**Table of calculated net spin moment per atom and degree of spin polarisation near the Fermi level: crystals of four elements**

Listed below are the net spin moment per atom and degree of spin polarisation near the Fermi level of 12 crystals of four elements, as calculated with LDA in CP2K. The calculations were carried out on structures that had already been relaxed with PBE.

| crystal | structure | net moment per atom (μB) | degree of spin polarisation (%) |
|---|---|---|---|
| VGaSiC | P3m1 | 0.11 | 33 |
| VGaGeC | P3m1 | 0.13 | 34 |
| RbAlCuN2 | P-4m2 | 0.16 | 30 |
| FeCoMo4B4 | P4/m | 0.20 | 13 |
| Cs2ZnMoF6 | Fm-3m | 0.20 | 100 |
| TiV3SnC3 | P3m1 | 0.23 | 13 |
| ZnNiIN | R3m | 0.40 | 30 |
| Na2MnSnTe4 | Cm | 0.46 | 31 |
| CrAlCuSb | P2_1 | 0.50 | 4 |
| LaMnCrGe2 | I-4m2 | 0.56 | 7 |
| La2MnFeO6 | Fm-3m | 0.70 | 99 |
| Mn2SbAsO6 | R3m | 0.80 | 100 |

Despite almost equal degrees of spin polarisation near the Fermi level, 100 % for Cs2ZnMoF6 and 99 % for La2MnFeO6, the two differ markedly in net spin moment per atom: 0.20 μB against 0.70 μB. No clear relation between degree of spin polarisation near the Fermi level and net spin moment per atom is apparent in this table. Whether all of these crystals can be made is not shown by calculations of this kind, and several exist only on paper.